Crystals of four elements: Debye temperature, longitudinal speed of sound and Poisson's ratio

This page collects calculated Debye temperature, longitudinal speed of sound and Poisson's ratio for 12 crystals of four elements. The calculations used SevenNet-l3i5 in SevenNet 0.13.0.

| crystal | elastic Debye temperature (K) | longitudinal speed of sound (km/s) | Poisson's ratio |
|---|---|---|---|
| Ba2TiPbO6 (Amm2) | 386.74 | 4.951 | 0.24 |
| TiTaV2C4 (P2/m) | 695.59 | 7.983 | 0.27 |
| Ba2TiTaO6 (Fm-3m) | 457.16 | 5.864 | 0.27 |
| Y4ZrHf3O14 (R-3m) | 508.31 | 6.509 | 0.27 |
| Sr2TiPbO6 (P4mm) | 302.16 | 4.081 | 0.28 |
| AlInCu2Te4 (I-4) | 201.63 | 3.617 | 0.32 |
| MgGaInO4 (R3m) | 469.56 | 6.371 | 0.33 |
| Ti2Ni2SiGe (Pmn2_1) | 431.28 | 6.170 | 0.33 |
| Y2NiPtSb2 (P-4m2) | 243.59 | 4.184 | 0.34 |
| TiNbW2Si4 (Pmm2) | 344.17 | 5.158 | 0.34 |
| Nb2WCN2 (Pm) | 415.17 | 6.205 | 0.37 |
| NaMn2InSe4 (I-42m) | 168.12 | 3.477 | 0.38 |

The longitudinal speed of sound tends to follow the Debye temperature. Higher values of one mostly come with higher values of the other. Ba2TiTaO6 and Nb2WCN2 go against this tendency. Ba2TiTaO6 has the higher Debye temperature (457.16 K against 415.17 K), but its longitudinal speed of sound is lower (5.864 km/s against 6.205 km/s). Averaged over the 3 crystals that contain indium, the longitudinal speed of sound is 4.488 km/s. For the rest it is 5.678 km/s.